The table below lists the volume per atom and density of 14 crystals of space group P4/mmm, as calculated with PET-MAD-S 1.6+D3(BJ) in UPET. The mean atomic mass in the table is not a result of the calculations. It follows directly from the chemical formula.

| crystal | volume per atom (Å³) | density (g/cm³) | mean atomic mass (u) |
|---|---|---|---|
| Rb5PH2 | 36.72 | 2.602 | 57.5 |
| K2PdCl4 | 28.05 | 2.761 | 46.6 |
| Cs2LiInCl6 | 27.81 | 3.584 | 60.0 |
| SrCa2SbN | 24.09 | 4.184 | 60.7 |
| SrCa2AsN | 22.59 | 3.774 | 51.3 |
| SrCa2PN | 21.97 | 3.216 | 42.6 |
| NaAgCl2 | 21.29 | 3.933 | 50.4 |
| NaLiCl2 | 19.09 | 2.192 | 25.2 |
| CaTiSO2 | 14.46 | 3.491 | 30.4 |
| BaSrHf2O6 | 14.13 | 7.964 | 67.8 |
| Ca2ZrSnO6 | 13.33 | 4.808 | 38.6 |
| YScN2 | 12.99 | 5.175 | 40.5 |
| K2TaNbO6 | 12.67 | 5.871 | 44.8 |
| ScGaN2 | 10.38 | 5.705 | 35.7 |

Of the crystals in the table, Rb5PH2 has the largest volume per atom, at 36.72 Å³, and ScGaN2 the smallest, at 10.38 Å³. In most cases, the crystals whose density is higher are those whose volume per atom is smaller. One exception is Cs2LiInCl6. Its density of 3.584 g/cm³ exceeds the 2.192 g/cm³ of NaLiCl2, while its volume per atom, at 27.81 Å³, is larger than that of NaLiCl2, at 19.09 Å³. The higher density of Cs2LiInCl6 compared with NaLiCl2, despite its larger volume per atom, is explained entirely by the masses of the atoms. For Cs2LiInCl6 the mean atomic mass is 60.0 u, and for NaLiCl2 it is 25.2 u. Grouping the table, we obtain a mean volume per atom of 13.65 Å³ for the 4 crystals that contain oxygen and of 22.50 Å³ for all others. The series SrCa2PN 21.97 Å³, SrCa2AsN 22.59 Å³, SrCa2SbN 24.09 Å³ differs only in one element, taken from successive rows of the same group. Along it, the volume per atom increases throughout.